Computed minimum optical phonon frequency and maximum zone-centre phonon frequency without LO shift for crystals of space group Pmm2

Computed with SevenNet-0 (SevenNet 0.13.0): minimum optical phonon frequency and maximum zone-centre phonon frequency without LO shift for 10 crystals of space group Pmm2. Only the mean atomic mass is not a calculated value. It follows from the formula.

| crystal | min. optical phonon at Γ (cm⁻¹) | max. phonon at Γ, no LO shift (cm⁻¹) | mean atomic mass (u) |
|---|---|---|---|
| ZrTiGe2O6 | −189 | 884.5 | 38.03 |
| ScAlAsP | 98 | 347.3 | 44.46 |
| ScTaPb2O6 | −63 | 718.1 | 73.63 |
| Ru11Mo | −115 | 240.4 | 100.64 |
| Ta2S5 | −80 | 433.4 | 74.60 |
| HfTiGe2O6 | −175 | 878.5 | 46.76 |
| MgHf2Ti | 28 | 211.4 | 107.29 |
| ScNbPb2O6 | −43 | 749.2 | 64.83 |
| ScTaGe2O6 | −233 | 822.6 | 46.72 |
| ScTaSn2O6 | −127 | 755.2 | 55.93 |

The maximum zone-centre phonon frequency without LO shift ranges from 211.4 cm⁻¹ for MgHf2Ti to 884.5 cm⁻¹ for ZrTiGe2O6. A higher maximum zone-centre phonon frequency without LO shift usually goes with a lower minimum optical phonon frequency. Compare ScNbPb2O6 and Ru11Mo: the maximum zone-centre phonon frequency without LO shift of ScNbPb2O6 is higher (749.2 cm⁻¹ against 240.4 cm⁻¹), while its minimum optical phonon frequency is higher (−43 cm⁻¹ against −115 cm⁻¹). Averaged over the 6 crystals that contain oxygen, the maximum zone-centre phonon frequency without LO shift is 801.4 cm⁻¹, against 308.1 cm⁻¹ for the rest. ScTaGe2O6 822.6 cm⁻¹, ScTaSn2O6 755.2 cm⁻¹, ScTaPb2O6 718.1 cm⁻¹: the maximum zone-centre phonon frequency without LO shift decreases at each step down the group. Where the table lists a negative frequency, read it as imaginary. The structure is then not stable in this form.